Listed in the table are the substitution energy and maximum atomic spin moment of 11 tungsten-doped crystals, computed with PBEsol using the VASP code.

```
crystal,crystal structure,defect,substitution energy (eV),max. spin moment of an atom (μB)
VO2,P4_2/mnm,"W-doped, +1.6% biaxial strain in the (001) plane, cell of 24 atoms",0.8,1.24
Fe2MoB4,Immm,"W-doped, cell of 35 atoms",0.4,0.70
FeCo,CsCl type,"W-doped, cell of 32 atoms",1.1,2.69
LiIO3,P6_3,"W-doped, cell of 30 atoms",-3.8,0.17
MnMoO4,P2/c,"W-doped, cell of 24 atoms",-0.6,4.08
Nb3ReSe8,–,"W-doped, sheet, cell of 36 atoms",0.9,0.00
HfCo,CsCl type,"W-doped, cell of 32 atoms",1.6,0.75
Ti2CrN3,P-3m1,"W-doped, cell of 24 atoms",0.8,1.84
ScV2AgO7,C2,"W-doped, cell of 33 atoms",1.9,0.30
ScTa2AlO8,Imm2,"W-doped, cell of 36 atoms",3.3,0.72
VCoSb,half-Heusler,"W-doped, cell of 24 atoms",1.4,1.42
```

In this table the substitution energy and the maximum atomic spin moment show no clear relation to each other. The maximum atomic spin moment ranges from 0.00 μB for W-doped Nb3ReSe8 up to 4.08 μB for W-doped MnMoO4.

The defect energies in this report are for neutral defects, with atoms exchanged with the pure elements.